# Crystals of two elements: computed Fermi velocity and mean nearest-neighbour distance

I calculated the Fermi velocity and mean nearest-neighbour distance of 9 crystals of two elements with PW91 in GPAW 26.7.0. The results are in the table.

```
crystal,structure,mean Fermi velocity (×10⁵ m/s),mean nearest-neighbour distance (Å)
VAl3,I4/mmm,2.11,2.6675
AgRu,P4/mmm,3.52,2.6507
LuTe,NiAs type,3.89,3.0360
CsRb,P4/mmm,4.53,5.2311
LaH2,fluorite,4.95,2.4475
CoSi2,fluorite,7.35,2.3266
Hg2Pt,antifluorite,10.55,2.8228
LiAu,CsCl type,11.16,2.7174
LiAl3,Cu3Au type,11.58,2.8541
```

The mean nearest-neighbour distance ranges from 2.3266 Å for CoSi2 to 5.2311 Å for CsRb. For this set, the Fermi velocity and the mean nearest-neighbour distance appear unrelated.